We run Stillinger-Weber calculations in LAMMPS on 10 crystals of space group Cm and collect their mean nearest-neighbour distances in the table below. Unlike the other columns, the mean atomic mass follows from the formula rather than from the calculations.

\begin{tabular}{lrr}
\hline
crystal & mean nearest-neighbour distance (Å) & mean atomic mass (u) \\
\hline
ZnHg3Te4 & 2.7204 & 147.19 \\
Cd3HgTe4 & 2.8013 & 131.03 \\
ZnHg3Se4 & 2.5462 & 122.88 \\
Cd5HgSe6 & 2.6204 & 103.04 \\
ZnHg3S4 & 2.4425 & 99.42 \\
ZnCd2Te2S & 2.5273 & 96.24 \\
Zn4Hg4Se3S5 & 2.4214 & 91.32 \\
Cd3HgS4 & 2.5276 & 83.26 \\
Zn2Cd3S5 & 2.4158 & 62.83 \\
CdZnS2 & 2.3916 & 60.48 \\
\hline
\end{tabular}

The mean nearest-neighbour distance runs from 2.3916 Å for CdZnS2 up to 2.8013 Å for Cd3HgTe4. When the mean nearest-neighbour distance goes up, the mean atomic mass mostly goes up with it. Take Cd3HgS4 and ZnHg3S4. The mean nearest-neighbour distance of Cd3HgS4 is larger, 2.5276 Å against 2.4425 Å, but its mean atomic mass, 83.26 u, is lower than that of ZnHg3S4, 99.42 u.